Calculation setup: HSE06, code VASP. The table gives net spin moments per atom for 13 crystals that contain nickel. The structures had been relaxed with PBEsol beforehand. The mean atomic mass is not a calculated result. It follows directly from the formula.

<table>
<tr><th>crystal</th><th>structure</th><th>mean atomic mass (u)</th><th>net moment per atom (μB)</th></tr>
<tr><td>Co2NiPt</td><td>P4/mmm</td><td>93</td><td>1.3</td></tr>
<tr><td>NiWO4</td><td>P2/c</td><td>51</td><td>0.3</td></tr>
<tr><td>FeNiW2O8</td><td>P2</td><td>51</td><td>0.5</td></tr>
<tr><td>BaSrNiMoO6</td><td>F-43m</td><td>48</td><td>0.2</td></tr>
<tr><td>SrNiO2</td><td>P4/mmm</td><td>45</td><td>0.0</td></tr>
<tr><td>Nb2NiO6</td><td>P4_2/mnm</td><td>38</td><td>0.2</td></tr>
<tr><td>NiO</td><td>rock salt</td><td>37</td><td>1.0</td></tr>
<tr><td>Mn2NiO3</td><td>P-3m1</td><td>36</td><td>2.0</td></tr>
<tr><td>ZnNi2O4</td><td>I4_1/a</td><td>35</td><td>0.3</td></tr>
<tr><td>Ca4CoNiO6</td><td>C2/m</td><td>31</td><td>0.1</td></tr>
<tr><td>MgCr4NiO8</td><td>F-43m</td><td>30</td><td>1.0</td></tr>
<tr><td>V2MnNiO7</td><td>C2</td><td>30</td><td>0.6</td></tr>
<tr><td>MnNiF6</td><td>R-3</td><td>28</td><td>0.6</td></tr>
</table>

In this set, mean atomic mass does not follow net spin moment per atom in any clear way. The 3 crystals that contain manganese have a mean net spin moment per atom of 1.1 μB, the rest a mean of 0.5 μB.